## Table of densities of states near the Fermi level for crystals of three elements

The table lists the densities of states near the Fermi level of 11 crystals of three elements, calculated with r2SCAN in VASP. The structures used here come from an earlier relaxation with r2SCAN+rVV10. Mean atomic masses are taken from the chemical formula, not calculated.

```
crystal           mean atomic mass (u)  DOS within 0.2 eV of the Fermi level (states/eV per atom)
CoH2O2 (P-3m1)                   18.59                                                       1.02
Ga2Ge2S5 (P-3m1)                 49.45                                                       0.10
GeSnC2 (R3m)                     53.84                                                       0.15
Cd3GeO4 (Cm)                     59.23                                                       0.15
GeSn4C3 (R3m)                    72.94                                                       0.14
GePbC2 (R3m)                     75.96                                                       0.34
Ga2TeSe2 (R3m)                   85.00                                                       0.25
NbTeSe (P6_3mc)                  99.83                                                       0.98
Cd2TeSe (P4/nmm)                107.85                                                       0.21
In2GeTe4 (R3m)                  116.10                                                       0.21
GePb4C3 (R3m)                   117.18                                                       0.18
```

Mean atomic mass and density of states near the Fermi level show no consistent trend with respect to each other here. Averaged over the 7 crystals that contain germanium, the density of states near the Fermi level is 0.18 states/eV per atom, against 0.61 states/eV per atom for the rest.